## Calculated shear modulus, density, mean nearest-neighbour distance and elastic constant C13 of crystals that contain scandium

What follows is a table of shear modulus, density, mean nearest-neighbour distance and elastic constant C13 for 11 crystals that contain scandium, computed with MACE 0.3.16 at the MACE-MPA-0 level.

\begin{tabular}{lrrrr}
\hline
crystal & shear modulus (GPa) & density (g/cm³) & mean nearest-neighbour distance (Å) & C13 (GPa) \\
\hline
Sc2Hf3C4N (R3m) & 147.9 & 9.1 & 2.2905 & 116.72 \\
YScMn2O6 (P-3m1) & 66.6 & 4.6 & 2.0040 & 115.63 \\
La2ScAlO6 (P4/mmm) & 102.6 & 6.0 & 2.0859 & 98.63 \\
ScTaPd2Sn2 (R3m) & 39.4 & 9.0 & 2.6961 & 92.42 \\
YScN2 (P4/nmm) & 136.3 & 5.1 & 2.2658 & 91.85 \\
CaSc2SnO6 (R3) & 68.8 & 4.5 & 2.0981 & 88.75 \\
Sc2CdSi2O8 (P-3c1) & 22.8 & 3.4 & 1.7446 & 69.25 \\
LaLuSc2O6 (R3) & 57.0 & 5.7 & 2.1515 & 51.19 \\
ScZn5 (P6/mmm) & 52.6 & 6.4 & 2.6336 & 48.10 \\
MgScSe2I (I-4m2) & 12.8 & 3.9 & 2.6925 & 32.65 \\
RbScSiO4 (P6\_3) & 22.9 & 2.9 & 1.8923 & 18.17 \\
\hline
\end{tabular}

Of all entries, Sc2Hf3C4N has the highest shear modulus, at 147.9 GPa, while MgScSe2I has the lowest shear modulus, at 12.8 GPa. As a rule, though not without exceptions, the crystals whose shear modulus is higher are also those whose elastic constant C13 is higher. One departure from this trend is YScN2: its shear modulus of 136.3 GPa is higher than that of YScMn2O6 (66.6 GPa), yet its elastic constant C13, 91.85 GPa, is lower than the 115.63 GPa of YScMn2O6. The same kind of departure appears when CaSc2SnO6 is compared with ScTaPd2Sn2. The shear modulus of CaSc2SnO6 is higher, at 68.8 GPa versus 39.4 GPa, while its elastic constant C13 is lower, at 88.75 GPa versus 92.42 GPa. Although the shear modulus of Sc2CdSi2O8 is close to that of RbScSiO4, at 22.8 GPa compared with 22.9 GPa, the two crystals have clearly different elastic constants C13, 69.25 GPa for Sc2CdSi2O8 and 18.17 GPa for RbScSiO4.